**Results for crystals of space group P-42m, band gap and elastic constant C13**

Calculated band gap and elastic constant C13 are given for 8 crystals of space group P-42m. The calculations were done with LDA in CP2K 2026.2.

| crystal | band gap (eV) | C13 (GPa) |
|---|---|---|
| Ga2InSbN4 | 0.00 | 121.3 |
| Ga4SbAsP2 | 0.25 | 52.9 |
| In4SbAsP2 | 0.00 | 47.6 |
| Al4SbAsP2 | 0.55 | 55.3 |
| Al4Bi2SbAs | 0.57 | 40.3 |
| Si5GeSn2 | 0.31 | 51.4 |
| ZnAl2Te4 | 1.40 | 30.2 |
| Al2HgTe4 | 1.05 | 26.6 |

The band gap and the elastic constant C13 tend to move in opposite directions. A larger band gap is mostly found with a lower elastic constant C13. Against this tendency, the elastic constant C13 of Al4SbAsP2 (55.3 GPa) is higher than that of In4SbAsP2 (47.6 GPa), although Al4SbAsP2 has a larger band gap (0.55 eV against 0.00 eV). Consider Al4SbAsP2 0.55 eV, Ga4SbAsP2 0.25 eV, In4SbAsP2 0.00 eV. One element is replaced by the next one down its group. The band gap falls every time.